Here are 7 crystals that contain selenium, with their density and volume per atom as calculated with PET-MAD-S 1.6 using UPET 0.3.1. Mean atomic mass comes straight from the formula rather than from the calculations.

| crystal | density (g/cm³) | volume per atom (Å³) | mean atomic mass (u) |
|---|---|---|---|
| Pb5Te3Se2 (R-3m) | 7.965 | 32.872 | 157.7 |
| MgPb4Se4S (I4mm) | 7.218 | 27.631 | 120.1 |
| HgPbSe2 (P3m1) | 6.784 | 34.620 | 141.4 |
| Cd4SeS3 (Pm-3m) | 6.209 | 20.887 | 78.1 |
| Zn2SeS (R-3m) | 5.752 | 17.450 | 60.4 |
| Ba2CaWSe6 (I4/m) | 5.658 | 28.540 | 97.2 |
| Cd2SeS (P-4m2) | 5.157 | 27.039 | 84.0 |

Looking at volume per atom alone, HgPbSe2 leads with 34.620 Å³, and Zn2SeS trails with 17.450 Å³. By and large, the higher the mean atomic mass, the larger the volume per atom. The tendency has exceptions, among them Pb5Te3Se2 and HgPbSe2. Although the mean atomic mass of Pb5Te3Se2 is higher, at 157.7 u against 141.4 u, its volume per atom is smaller: 32.872 Å³ against 34.620 Å³. The 4 crystals that contain sulfur have a mean volume per atom of 23.252 Å³, the others one of 32.011 Å³.